Here are 15 point defects in crystals that contain phosphorus with their change in volume per atom and distance to the site's neighbours. Every value was computed with r2SCAN, and the runs were done in VASP 6.6.1.

\begin{tabular}{lrrrr}
\hline
crystal & crystal structure & defect & change in volume (\%) & mean distance to neighbours (Å) \\
\hline
BaPtP & P2\_13 & K-doped, cell of 24 atoms & -0.587 & 3.67 \\
Ca2Sc2P2C & P-6m2 & 12.5\% Ge & 1.117 & 2.82 \\
Nb3AsP2 & Imm2 & 16.7\% Pb & 1.557 & 2.75 \\
ZrRuP & P-62m & As-doped, cell of 27 atoms & 0.862 & 2.70 \\
AlInSbP & R3m & Sn-doped, cell of 28 atoms & 0.036 & 2.66 \\
Al4PN3 & P3m1 & Te-doped, cell of 32 atoms & 1.239 & 2.60 \\
NbP & I4\_1md & 10\% Se & 1.005 & 2.60 \\
TaP & I4\_1md & 10\% Nb & 0.046 & 2.53 \\
Ga2InAs2P & Imm2 & 25\% S & 1.263 & 2.52 \\
Al2Ga3As4P & R3m & 6.25\% S & -0.189 & 2.46 \\
ZnGeP2 & I-42d & 25\% Au & 0.907 & 2.40 \\
In3P2N & Pm & O-doped, cell of 24 atoms & 1.006 & 2.32 \\
RhP2 & P2\_1/c & Ni-doped, cell of 36 atoms & -0.513 & 2.31 \\
AlPS4 & I-4 & 20\% Ge & 0.701 & 2.21 \\
TaPO5 & C2/c & Sn-doped, cell of 28 atoms & 4.103 & 1.92 \\
\hline
\end{tabular}

At the top of the range, the change in volume per atom of Sn-doped TaPO5 is largest, at 4.103 %. At the bottom sits K-doped BaPtP, with −0.587 %. Across this set, knowing the change in volume per atom of a crystal says little about its distance to the site's neighbours.